Calculated change in volume per atom and distance to the site's neighbours of point defects in crystals that contain cadmium

The table lists the change in volume per atom and distance to the site's neighbours of 16 point defects in crystals that contain cadmium, calculated with LDA in VASP 6.6.1.

| crystal | crystal structure | defect | change in volume (%) | mean distance to neighbours (Å) |
|---|---|---|---|---|
| Li4Mg3Cd | R-3m | 16.7% Au | −5.0 | 2.9380 |
| In2CdO4 | spinel | 25% Mg | −3.9 | 2.0916 |
| Cd4PbSe5 | Imm2 | 12.5% Al | −3.5 | 2.4085 |
| Cd4Te2SeS | Pmm2 | 12.5% Ag | −1.8 | 2.6217 |
| Cd3HgTe3Se | R3m | P-doped, cell of 32 atoms | −1.1 | 2.4667 |
| ZnCdTe2 | P-4m2 | 12.5% Ag | −1.1 | 2.6877 |
| Cd4Se3S | Cm | 16.7% As | −0.4 | 2.5529 |
| Cd5Te4S | R3m | 8.33% Sb | −0.4 | 2.7035 |
| MgZn3Cd2O6 | P3m1 | In-doped, cell of 36 atoms | 0.3 | 2.0628 |
| MgZn2CdO4 | Pm | In-doped, cell of 32 atoms | 0.3 | 2.0748 |
| Zn3CdO4 | P3m1 | 16.7% Al | 0.3 | 1.8539 |
| ZnCd3S4 | P3m1 | 6.25% P, −2.4% biaxial strain in the (0001) plane | 0.4 | 2.4007 |
| Mg4CdCuO6 | P2/m | 8.33% N | 0.4 | 2.1082 |
| Al2CdS4 | I-4 | Si-doped, cell of 35 atoms | 0.9 | 2.1393 |
| ZnCdSeS | P3m1 | Sb-doped, cell of 32 atoms | 1.1 | 2.5820 |
| CdHgS2 | Cm | 8.33% Cl | 2.3 | 2.7530 |

- In this table, distance to the site's neighbours and change in volume per atom show no clear relation.
- For the 7 crystals that contain sulfur, the mean change in volume per atom is 0.3 %. For the rest it is −1.5 %.
- Cd4PbSe5 with 12.5% Al and ZnCd3S4 with 6.25% P have nearly the same distance to the site's neighbours, 2.4085 Å and 2.4007 Å, but clearly different changes in volume per atom, −3.5 % and 0.4 %.
- The largest change in volume per atom in the table belongs to CdHgS2 with 8.33% Cl, 2.3 %, the smallest to Li4Mg3Cd with 16.7% Au, −5.0 %.